# Volume per atom and effective hole mass of crystals that contain mercury: calculated values

Calculations with r2SCAN in the unnamed plane-wave code gave the volume per atom and effective hole mass of 12 crystals that contain mercury, which the table reports.

| crystal | volume per atom (Å³) | hole mass (mₑ) |
|---|---|---|
| CdHgC2N4 (P-3m1) | 13.649 | 1.541 |
| CdHgC2N4 (R-3m) | 13.652 | 1.077 |
| CaMg2Hg3O6 (C2/m) | 14.512 | 1.292 |
| Ca2MgHg3O6 (C2/m) | 15.841 | 1.285 |
| Zn2HgS3 (P1) | 19.638 | 0.588 |
| HgPbS2 (I4/mcm) | 23.049 | 0.386 |
| Mg2Zn2HgSe5 (I-4m2) | 25.414 | 0.419 |
| ZnCd3HgSe5 (Cc) | 27.611 | 0.194 |
| HgPb2Cl6 (I4/mmm) | 27.803 | 0.598 |
| Al3GaHg2Se4 (Cm) | 27.957 | 0.582 |
| MgCd3HgSe5 (Cm) | 28.445 | 0.248 |
| Mg4Cd5HgTe10 (C222) | 34.677 | 0.312 |

In the table, the effective hole mass of CdHgC2N4 (P-3m1) (1.541 mₑ) is the largest, and that of ZnCd3HgSe5 (0.194 mₑ) the smallest. In most cases, a larger volume per atom goes with a smaller effective hole mass.

Compared with HgPbS2, HgPb2Cl6 has a larger volume per atom (27.803 Å³ against 23.049 Å³) but an effective hole mass that is larger (0.598 mₑ against 0.386 mₑ). This pair runs against the tendency. Averaged over the 4 crystals that contain selenium, the effective hole mass is 0.361 mₑ. For the remaining crystals it is 0.885 mₑ.